## Degree of spin polarisation near the Fermi level and net spin moment per atom for a set of crystals of space group Cmmm that contain oxygen

For each of 11 crystals of space group Cmmm that contain oxygen, degree of spin polarisation near the Fermi level and net spin moment per atom are given. These were obtained with PBE, run in SIESTA 5.4.2. A separate PBEsol relaxation preceded these calculations.

| crystal | degree of spin polarisation (%) | net moment per atom (μB) |
|---|---|---|
| VMnO4 | 7.03 | 0.593 |
| TaRuO4 | 25.95 | 0.073 |
| TiTaO4 | 39.46 | 0.086 |
| Fe2Ni2O | 60.59 | 1.513 |
| MnCrO4 | 70.24 | 0.158 |
| VFeO4 | 70.24 | 0.259 |
| VSeO | 84.14 | 0.340 |
| TaVO4 | 90.42 | 0.329 |
| VCrO4 | 98.23 | 0.500 |
| TaCrO4 | 99.16 | 0.500 |
| TiVO4 | 99.72 | 0.167 |

No clear relation between the degree of spin polarisation near the Fermi level and the net spin moment per atom is seen in this table. The largest net spin moment per atom is found for Fe2Ni2O (1.513 μB), the smallest for TaRuO4 (0.073 μB).